Crystals that contain barium: density, transverse speed of sound, Young's modulus and mean nearest-neighbour distance

Listed here are 7 crystals that contain barium with their density, transverse speed of sound, Young's modulus and mean nearest-neighbour distance. I obtained every value from MACE-MPA-0 calculations run in MACE 0.3.16.

```
crystal,density (g/cm³),transverse speed of sound (km/s),Young's modulus (GPa),mean nearest-neighbour distance (Å)
Ba2HfNbO6 (Fm-3m),7.27,3.3,204,2.258
Ba2NbBiO6 (Fm-3m),6.73,2.6,118,2.267
Ba2ScCu3O7 (Pmmm),5.95,2.8,115,2.063
Ba2ZrTiS6 (Fm-3m),4.19,2.8,85,2.637
BaGaGeH (P3m1),5.38,2.3,67,2.178
BaAuBi (P6_3/mmc),9.01,1.5,49,3.145
BaScAlB2O7 (R3),2.86,2.5,49,1.589
```

I find the largest value of transverse speed of sound for Ba2HfNbO6, 3.3 km/s, and the smallest for BaAuBi, 1.5 km/s. I see a general tendency for Young's modulus and transverse speed of sound to increase together.

The tendency does not hold for Ba2NbBiO6 and Ba2ZrTiS6. Although Ba2NbBiO6 has the higher Young's modulus, 118 GPa compared with 85 GPa, its transverse speed of sound of 2.6 km/s is lower than the 2.8 km/s of Ba2ZrTiS6. Mean transverse speed of sound: 2.8 km/s for the 4 crystals that contain oxygen, 2.2 km/s for the rest.